# Mean nearest-neighbour distance, density and formation energy for a set of crystals of space group P321

The following table gathers calculated mean nearest-neighbour distance, density and formation energy for 6 crystals of space group P321. The calculations were performed in the unnamed plane-wave code at the r2SCAN level. The column giving the mean atomic mass is derived from the formula, not from the calculations.

```
crystal         mean nearest-neighbour distance (Å)  density (g/cm³)  formation energy (eV/atom)  mean atomic mass (u)
Al10WMo                                       2.734             5.03                      -0.226                    46
Hf3W3C2N4                                     2.209            14.56                      -0.813                    97
ZrTiO2                                        2.100             6.10                      -2.822                    43
Sr3TaIn3Si2O14                                1.905             5.34                      -2.773                    46
Sr3TaGa3Si2O14                                1.835             5.11                      -2.926                    41
Si3GeO8                                       1.618             2.45                      -2.677                    24
```

- The mean nearest-neighbour distance is largest for Al10WMo, with 2.734 Å, and smallest for Si3GeO8, with 1.618 Å.
- A larger mean nearest-neighbour distance tends to accompany a higher mean atomic mass in this table.
- Compare Al10WMo with Hf3W3C2N4. With 2.734 Å against 2.209 Å, Al10WMo has a larger mean nearest-neighbour distance, yet its mean atomic mass of 46 u is lower than the 97 u of Hf3W3C2N4.